## Computed values of band gap and mean nearest-neighbour distance for films with (110) faces

The table below contains 16 films with (110) faces, together with their band gap and mean nearest-neighbour distance as calculated in VASP 6.6.1 with r2SCAN.

```
crystal          crystal structure    film  band gap (eV)  mean nearest-neighbour distance (Å)
LiF(110)                 rock salt  10.1 Å            7.0                               1.9340
BeSe(110)              zinc blende  14.6 Å            2.9                               2.2048
MgScGa(110)           half-Heusler   6.8 Å            0.0                               2.7448
LaTe(110)                rock salt   9.0 Å            0.0                               3.1754
SnPbTe2(110)                P4/mmm   9.5 Å            0.5                               3.1155
Cu2AgPt(110)                  Pmm2   6.6 Å            0.0                               2.5902
AlPt(110)                CsCl type  10.8 Å            0.0                               2.5897
HfO2(110)                 I4_1/amd   7.0 Å            4.0                               1.9776
Al4CO4(110)                 Cmc2_1   9.6 Å            0.3                               1.7577
SrCl2(110)                fluorite  12.2 Å            5.3                               2.9651
LaB6(110)                    Pm-3m   5.8 Å            0.0                               1.8728
LiGa2Ir(110)               Heusler   6.4 Å            0.0                               2.5689
ZrTi2CN2(110)               I4/mmm   6.6 Å            0.0                               2.0966
HgSe(110)              zinc blende  13.0 Å            0.5                               2.6054
ZrAg(110)                   P4/nmm   4.9 Å            0.0                               2.8429
NiRu2Si2Ge(110)             P4/mmm   4.2 Å            0.0                               2.4292
```

The largest mean nearest-neighbour distance in the table belongs to LaTe(110), at 3.1754 Å, and the smallest to Al4CO4(110), at 1.7577 Å. Knowing the mean nearest-neighbour distance of a crystal in this table gives no clear indication of its band gap.